## Worked example: minimum direct gaps for crystals of space group P-3m1

The minimum direct gaps of 10 crystals of space group P-3m1 are given below. These values come from calculations with optB88-vdW in VASP 6.6.1. The geometries used here come from an earlier relaxation with PBE+D3(BJ). Note on the mass column: it comes from the formula alone, not from the calculations.

| crystal | minimum direct gap (eV) | mean atomic mass (u) |
|---|---|---|
| Mg4H2O5 | 4.52 | 16 |
| MgB2Cl8 | 3.54 | 30 |
| HfTiO4 | 2.43 | 48 |
| MgB2Br8 | 2.16 | 62 |
| Y2SeS2 | 1.88 | 64 |
| MoSeS | 1.59 | 69 |
| Hf5Se4S6 | 1.28 | 93 |
| Ga2SeS | 1.07 | 63 |
| MgB2I8 | 0.90 | 96 |
| HfTiS4 | 0.36 | 59 |

The minimum direct gap ranges from 0.36 eV for HfTiS4 to 4.52 eV for Mg4H2O5. So Mg4H2O5 has the largest value, and HfTiS4 has the smallest. A tendency appears when we sort by the minimum direct gap. As the minimum direct gap becomes larger, the mean atomic mass mostly becomes lower.

MoSeS and HfTiS4 run against this tendency. Although MoSeS has the larger minimum direct gap (1.59 eV, compared with 0.36 eV for HfTiS4), its mean atomic mass of 69 u is higher than the 59 u of HfTiS4. Of the crystals in the table, 5 contain sulfur. Their average minimum direct gap is 1.24 eV. For the remaining crystals the average is 2.71 eV.